Calculated values of minimum direct gaps for crystals of three elements

I ran optB88-vdW calculations in VASP for 9 crystals of three elements, and the table gives the minimum direct gaps that came out of them. The crystal structures used here had already been relaxed with PBE. The mean atomic mass is not a result of the calculations. It follows from the formula.

| crystal | mean atomic mass (u) | minimum direct gap (eV) |
|---|---|---|
| NaAuBr3 (C2/m) | 91.9 | 0.4 |
| GeSn3O8 (Immm) | 46.4 | 0.7 |
| Ge2TeS (Cm) | 76.2 | 0.8 |
| GeSnO4 (Pmn2_1) | 42.6 | 0.8 |
| TaVO5 (Pm) | 44.6 | 1.4 |
| NbSbO5 (Cc) | 42.1 | 2.1 |
| ZrTi3O8 (P-4m2) | 30.2 | 2.2 |
| ScInN2 (R-3m) | 46.9 | 2.3 |
| AlBO3 (R-3c) | 17.2 | 6.0 |

The largest minimum direct gap in the table belongs to AlBO3, at 6.0 eV, and the smallest to NaAuBr3, at 0.4 eV. As a tendency, the mean atomic mass falls as the minimum direct gap rises in this table. The tendency does not hold for ScInN2 and GeSnO4. The minimum direct gap of ScInN2 is 2.3 eV and that of GeSnO4 is 0.8 eV, but the mean atomic mass of ScInN2, 46.9 u, is higher than the 42.6 u of GeSnO4.